This table covers 10 films with (010) faces that contain nitrogen. Its columns give the band gap and surface energy, computed with PBE using Quantum ESPRESSO 7.5.

| crystal | crystal structure | film | band gap (eV) | surface energy (J/m²) |
|---|---|---|---|---|
| Sc3Al2N5(010) | Immm | 6.6 Å | 0.82 | 1.041 |
| AlGa2As2N(010) | Imm2 | 7.7 Å | 0.16 | 0.463 |
| Ti5C2N3(010) | Immm | 6.4 Å | 0.00 | 1.358 |
| HfTiVN3(010) | Imm2 | 4.4 Å | 0.00 | 1.217 |
| GeSnN2(010) | Ima2 | 11.7 Å | 0.68 | 0.971 |
| Si2GeN4(010) | P2_1/m | 6.0 Å | 1.56 | 2.314 |
| Zr2Ti2VN5(010) | Immm | 8.8 Å | 0.00 | 1.236 |
| ZrHfNbN3(010) | Imm2 | 6.7 Å | 0.00 | 1.398 |
| Y2ScInN4(010) | Cm | 5.1 Å | 0.00 | 2.182 |
| Sc2AlN3(010) | Immm | 8.9 Å | 0.69 | 1.002 |

Take the 3 crystals that contain titanium as one group. Their band gap averages 0.00 eV. Everything else averages 0.56 eV. Does the surface energy follow the band gap? In this table, not in any clear way.